## Calculated values of surface energy, maximum atomic spin moment and work function across films with (11-20) faces

We compute the surface energy, maximum atomic spin moment and work function of 13 films with (11-20) faces with PBEsol, using VASP, and collect the results in the table below.

\begin{tabular}{lrrrrr}
\hline
crystal & crystal structure & film & surface energy (J/m²) & max. spin moment of an atom (μB) & work function (eV) \\
\hline
Hf2CrCN2(11-20) & P3m1 & 7.9 Å & 3.16 & 1.75 & 3.51 \\
Co2Ni2Pt(11-20) & R3m & 3.9 Å & 2.46 & 1.95 & 4.82 \\
Fe2Si(11-20) & P-3m1 & 3.9 Å & 2.33 & 2.01 & 4.80 \\
NiCu(11-20) & WC type & 6.2 Å & 2.32 & 0.46 & 4.65 \\
NiCu3(11-20) & R-3m & 5.0 Å & 2.15 & 0.43 & 4.52 \\
CoPd(11-20) & R-3m & 6.6 Å & 2.08 & 1.99 & 4.60 \\
ZnCo(11-20) & WC type & 7.7 Å & 1.75 & 1.57 & 4.36 \\
NiAg(11-20) & WC type & 8.1 Å & 1.33 & 0.47 & 4.37 \\
SrMn2As2(11-20) & P-3m1 & 7.9 Å & 0.91 & 2.97 & 3.41 \\
NaCrS2(11-20) & P-3m1 & 5.3 Å & 0.84 & 2.84 & 4.07 \\
MnAsO3(11-20) & R3m & 8.2 Å & 0.62 & 3.77 & 5.26 \\
NaCrSe2(11-20) & R-3m & 3.7 Å & 0.52 & 2.93 & 4.01 \\
MnCrTe2(11-20) & P-3m1 & 4.1 Å & 0.49 & 3.68 & 4.36 \\
\hline
\end{tabular}

The surface energy and the maximum atomic spin moment run in opposite directions: where the surface energy is higher, the maximum atomic spin moment is usually smaller. Fe2Si(11-20) and NiAg(11-20) illustrate a departure: the surface energy is 2.33 J/m² for Fe2Si(11-20) and 1.33 J/m² for NiAg(11-20), but the maximum atomic spin moment of Fe2Si(11-20) (2.01 μB) is larger than that of NiAg(11-20) (0.47 μB). With almost equal surface energy, 2.33 J/m² for Fe2Si(11-20) and 2.32 J/m² for NiCu(11-20), the two crystals still differ clearly in maximum atomic spin moment: 2.01 μB against 0.46 μB.